**The net spin moments per atom of crystals that contain nickel**

For 9 crystals that contain nickel, the net spin moments per atom were calculated with PW91 using GPAW, and the results are collected in the following table. Before these calculations, the structures were relaxed with a different method, PBE. Of the quantities in the table, the mean atomic mass is the one that follows from the formula rather than from a calculation.

| crystal | net moment per atom (μB) | mean atomic mass (u) |
|---|---|---|
| Li3FeNi3O8 (R-3m) | 0.20 | 25.38 |
| Ni4SiGeO8 (F-43m) | 0.57 | 33.11 |
| ZrTiNi2O6 (R3) | 0.40 | 35.25 |
| MnNiCl4 (Cmmm) | 0.50 | 42.57 |
| VFeNiSi (I-4m2) | 0.00 | 48.39 |
| MnFe2Ni3 (P2/m) | 1.73 | 57.12 |
| MnFeNi5Pd (Amm2) | 1.22 | 63.83 |
| MnFeNiPd (Pmmm) | 1.83 | 68.97 |
| MnCoNi3Pd3 (P-4m2) | 1.10 | 76.15 |

Of the crystals listed, MnFeNiPd has the largest net spin moment per atom (1.83 μB), while the smallest net spin moment per atom belongs to VFeNiSi (0.00 μB). The net spin moment per atom and the mean atomic mass broadly rise together. Where the net spin moment per atom is larger, the mean atomic mass is usually higher too. A counterexample is provided by Ni4SiGeO8, whose net spin moment per atom of 0.57 μB is larger than the 0.00 μB of VFeNiSi, while its mean atomic mass of 33.11 u is lower than that of VFeNiSi, which is 48.39 u.

Some of these crystals exist only on paper, and calculations of this kind do not reveal whether they can be made.